The table below lists the maximum atomic orbital moment and maximum atomic spin moment of 7 point defects in crystals that contain carbon, all calculated with PBEsol+SOC in VASP. The structures themselves come from an earlier relaxation with r2SCAN, not from the method used for the properties.

| crystal | crystal structure | defect | max. orbital moment of an atom (μB) | max. spin moment of an atom (μB) |
|---|---|---|---|---|
| CuBC4N4 | P-43m | Co-doped, cell of 40 atoms | 0.42 | 1.8 |
| CuCSN | R3m | 25% Co | 0.17 | 1.6 |
| MgCN2 | P6_3/mmc | Au-doped, cell of 72 atoms | 0.15 | 0.4 |
| CaCdC2O6 | R-3 | Ag-doped, cell of 40 atoms | 0.08 | 0.4 |
| Sc4C3 | I-43d | Mn-doped, cell of 28 atoms | 0.02 | 2.9 |
| MnCN2 | R-3m | P-doped, cell of 32 atoms | 0.00 | 4.3 |
| SiC | R3m | 14.3% Bi | 0.00 | 0.3 |

The maximum atomic spin moment is largest for P-doped MnCN2 (4.3 μB) and smallest for SiC with 14.3% Bi (0.3 μB). If you compare the maximum atomic spin moment with the maximum atomic orbital moment crystal by crystal, no clear trend appears.